Crystals that contain vanadium: calculated mean nearest-neighbour distance, density of states near the Fermi level and formation energy

For 15 crystals that contain vanadium, the mean nearest-neighbour distance, density of states near the Fermi level and formation energy were calculated with PBE. The program used was GPAW 26.7.0. The table below shows the results. The mean atomic mass follows from the chemical formula alone, so it is not a calculated result.

```
crystal	mean nearest-neighbour distance (Å)	DOS within 0.2 eV of the Fermi level (states/eV per atom)	mean atomic mass (u)	formation energy (eV/atom)
VC (rock salt)	2.084	0.6	31.5	-0.46
V6OsGe (Pm-3)	2.439	0.9	71.1	-0.32
TaV4 (C2/m)	2.562	1.7	76.9	0.04
TiV2C3 (P-3m1)	2.101	0.4	31.0	-0.61
TiNbVN3 (Imm2)	2.103	0.6	39.0	-1.21
ZrV (Cmmm)	2.792	1.7	71.1	0.29
VNi2 (I4/mmm)	2.477	0.8	56.1	-0.22
VWC2 (P-4m2)	1.991	0.6	64.7	0.24
VO2 (rutile)	1.931	0.5	27.6	-2.29
V6GaPb (Pm-3)	2.418	1.6	72.8	0.05
VSi (Amm2)	2.537	0.6	39.5	-0.35
VMo3N4 (P-3m1)	2.142	0.4	49.4	-0.57
VFeO3 (R32)	1.958	0.9	31.0	-1.73
HfV3Si4 (Pm)	2.471	0.8	55.5	-0.45
V4C (Pm-3m)	2.153	1.3	43.2	-0.13
```

ZrV has the largest mean nearest-neighbour distance, 2.792 Å. VO2 has the smallest, 1.931 Å. The table shows a tendency for the mean nearest-neighbour distance to increase with the mean atomic mass. Some crystals do not fit this tendency.

VWC2 and VSi do not follow this tendency. VWC2 has the higher mean atomic mass (64.7 u against 39.5 u), but its mean nearest-neighbour distance is smaller (1.991 Å against 2.537 Å). Compare TiNbVN3 and VSi. Their mean atomic masses are close, 39.0 u against 39.5 u. Their mean nearest-neighbour distances are not: 2.103 Å against 2.537 Å.